Crystals of three elements and their shear modulus and minimum optical phonon frequency

We ran LDA calculations in CP2K 2026.2 on 11 crystals of three elements, and what you see in the table are the resulting shear modulus and minimum optical phonon frequency.

| crystal | structure | shear modulus (GPa) | min. optical phonon at Γ (cm⁻¹) |
|---|---|---|---|
| InCuBr4 | P2/m | 10.7 | 16.2 |
| MoAsBr | R3m | 40.7 | 148.8 |
| B2PN | R3m | 199.9 | 300.4 |
| In2BSb3 | I-4m2 | 25.2 | 34.0 |
| ScAgI4 | P2/m | 9.0 | 26.5 |
| AgSbI4 | P3m1 | 7.4 | 21.5 |
| Ca2CdSb | Amm2 | 27.8 | 69.1 |
| BiSbTe3 | R3m | 25.8 | 47.6 |
| TiMoS4 | Cm | 37.0 | 146.0 |
| Al2SbAs | P3m1 | 35.3 | 56.9 |
| CsKTe | half-Heusler | 4.3 | 81.5 |

Now compare shear modulus with minimum optical phonon frequency: crystals with a higher shear modulus mostly have a higher minimum optical phonon frequency too. Against the trend, In2BSb3 has a higher shear modulus than CsKTe, 25.2 GPa against 4.3 GPa, and a minimum optical phonon frequency that is lower, 34.0 cm⁻¹ against 81.5 cm⁻¹. Among these crystals, B2PN has the highest shear modulus, 199.9 GPa, while CsKTe has the lowest, 4.3 GPa.